**Surface energy and mean nearest-neighbour distance of films that contain tantalum**

The table collects SevenNet-0 results from SevenNet 0.13.0 for the surface energy and mean nearest-neighbour distance of 11 films that contain tantalum.

| crystal | crystal structure | film | surface energy (J/m²) | mean nearest-neighbour distance (Å) |
|---|---|---|---|---|
| TaAlO4(110) | C2/m | 7.2 Å | 0.697 | 1.82 |
| Li2TaNbO6(11-20) | R-3 | 10.4 Å | 0.814 | 1.92 |
| LuTaO4(010) | C2/c | 10.9 Å | 1.262 | 1.94 |
| TaBO4(110) | I4_1/amd | 4.4 Å | 1.281 | 1.59 |
| NaTaN2(11-20) | R-3m | 9.3 Å | 1.318 | 2.10 |
| HfTa2Si6(001) | C222 | 13.3 Å | 1.563 | 2.57 |
| TaNb3N4(11-20) | P-6m2 | 4.4 Å | 1.564 | 2.10 |
| TaPd3(100) | I4/mmm | 5.9 Å | 1.668 | 2.70 |
| TaNi3(100) | Pmmn | 6.4 Å | 1.828 | 2.50 |
| TaNbN2(100) | Imm2 | 5.8 Å | 2.312 | 2.07 |
| HfTa2C3(10-10) | P-3m1 | 11.1 Å | 3.388 | 2.15 |

A larger mean nearest-neighbour distance largely goes together with a higher surface energy, though not for every pair of crystals. Compared with TaNbN2(100), HfTa2Si6(001) has a larger mean nearest-neighbour distance (2.57 Å against 2.07 Å) but a lower surface energy (1.563 J/m² against 2.312 J/m²), contrary to the trend. TaPd3(100) has the largest mean nearest-neighbour distance in the table (2.70 Å), and TaBO4(110) has the smallest mean nearest-neighbour distance (1.59 Å).